### Palladium-doped crystals: maximum atomic spin moment and distance to the site's neighbours

The following table gives the maximum atomic spin moment and distance to the site's neighbours for 7 palladium-doped crystals. Every entry is the result of a PBEsol calculation performed with VASP.

| crystal | crystal structure | defect | max. spin moment of an atom (μB) | mean distance to neighbours (Å) |
|---|---|---|---|---|
| LiNbO3 | R3c | Pd-doped, cell of 40 atoms | 0.3 | 1.98 |
| ZnO | zinc blende | Pd-doped, cell of 32 atoms | 1.1 | 2.14 |
| Ti2GaCuO6 | R3 | Pd-doped, cell of 40 atoms | 0.7 | 2.17 |
| CrCuS2 | R3m | Pd-doped, cell of 28 atoms | 2.8 | 2.37 |
| Co | fcc | Pd-doped, cell of 27 atoms | 1.7 | 2.51 |
| Co3Ru | P6_3/mmc | Pd-doped, cell of 24 atoms | 1.2 | 2.53 |
| MnNiSb | half-Heusler | Pd-doped, cell of 24 atoms | 3.7 | 2.61 |

Of the crystals in the table, Pd-doped MnNiSb has the largest distance to the site's neighbours, 2.61 Å, and Pd-doped LiNbO3 the smallest, 1.98 Å. There is a tendency, though not a strict one, for the maximum atomic spin moment to increase with the distance to the site's neighbours. Consider Pd-doped Co3Ru and Pd-doped CrCuS2. The distance to the site's neighbours is 2.53 Å for Pd-doped Co3Ru and 2.37 Å for Pd-doped CrCuS2, so Pd-doped Co3Ru has the larger distance to the site's neighbours. Its maximum atomic spin moment, however, is smaller: 1.2 μB, as against 2.8 μB. Averaged over the 3 crystals that contain oxygen, the distance to the site's neighbours is 2.10 Å. For the remaining crystals the mean is 2.50 Å.